# Table of net spin moment per atom, density of states near the Fermi level and degree of spin polarisation near the Fermi level for crystals that contain ruthenium

The table lists the net spin moment per atom, density of states near the Fermi level and degree of spin polarisation near the Fermi level of 8 crystals that contain ruthenium. All values were calculated with PBEsol in VASP. The geometries used here were relaxed with another method, PBE.

| crystal | net moment per atom (μB) | DOS within 0.2 eV of the Fermi level (states/eV per atom) | degree of spin polarisation (%) |
|---|---|---|---|
| CoNiRu (P3m1) | 0.63 | 1.479 | 20.0 |
| Co5NiRu (Cm) | 1.21 | 1.460 | 39.9 |
| MnRu3 (Pmmm) | 0.40 | 1.121 | 6.3 |
| TiRu2BiO6 (R3) | 0.11 | 0.520 | 69.9 |
| Sr2RuSnO6 (C2/m) | 0.20 | 0.500 | 99.5 |
| BaSrTiRuO6 (F-43m) | 0.20 | 0.276 | 61.4 |
| BaSrHfRuO6 (F-43m) | 0.20 | 0.273 | 90.0 |
| BaSrRuPbO6 (I-4) | 0.24 | 0.236 | 24.5 |

The net spin moment per atom and the degree of spin polarisation near the Fermi level tend to move in opposite directions. A larger net spin moment per atom mostly goes with a lower degree of spin polarisation near the Fermi level. The tendency does not hold for Co5NiRu and MnRu3. The net spin moment per atom of Co5NiRu is larger (1.21 μB, against 0.40 μB for MnRu3). Its degree of spin polarisation near the Fermi level is higher (39.9 %, against 6.3 %).

Split the table into the 5 crystals that contain oxygen and the rest. The mean net spin moment per atom is 0.19 μB for the first group and 0.75 μB for the second. The net spin moment per atom ranges from 0.11 μB for TiRu2BiO6 to 1.21 μB for Co5NiRu. Some of these crystals exist only on paper. Calculations of this kind do not show which ones can be made.